For 16 crystals of space group P4/mmm, we calculated the elastic constant C33 and elastic constant C44. The calculations used MACE-MPA-0 and were carried out in MACE 0.3.16.

| crystal | C33 (GPa) | C44 (GPa) |
|---|---|---|
| ScAlN2 | 359.91 | 177.9 |
| NbCo2Ir | 347.91 | 160.7 |
| TiCo2Ni | 301.28 | 154.4 |
| Ca2TiSiO6 | 319.73 | 131.9 |
| FeCo2Pt | 304.13 | 129.2 |
| NbCoRu2 | 359.43 | 127.0 |
| Al2Ni3Cu | 205.14 | 113.2 |
| Ni6PtSn | 256.29 | 109.3 |
| TiAlBi2O6 | 228.57 | 93.0 |
| SrTiAl2O6 | 351.93 | 89.6 |
| ZnNiPd2 | 175.33 | 88.7 |
| Sr2ZrTiO6 | 304.45 | 83.0 |
| Al2Pd9Ge | 197.50 | 78.1 |
| Al2TeS | 99.50 | 15.7 |
| GaInTe2 | 81.77 | 15.5 |
| Y2PCl3 | 171.02 | 14.0 |

The elastic constant C44 and the elastic constant C33 mostly move together. A higher elastic constant C44 usually comes with a higher elastic constant C33. TiCo2Ni and SrTiAl2O6 go against this tendency. TiCo2Ni has the higher elastic constant C44, 154.4 GPa against 89.6 GPa. Yet its elastic constant C33 is lower, 301.28 GPa against 351.93 GPa. The tendency also breaks down for Al2Ni3Cu and Sr2ZrTiO6. With 113.2 GPa, Al2Ni3Cu has a higher elastic constant C44 than Sr2ZrTiO6, which has 83.0 GPa. Even so, the elastic constant C33 of Al2Ni3Cu is lower, at 205.14 GPa versus 304.45 GPa. At the top of the elastic constant C44 scale sits ScAlN2, with 177.9 GPa. At the bottom sits Y2PCl3, with 14.0 GPa. On average, the elastic constant C44 is 142.8 GPa for the 4 crystals that contain cobalt. For the rest, it is 84.2 GPa.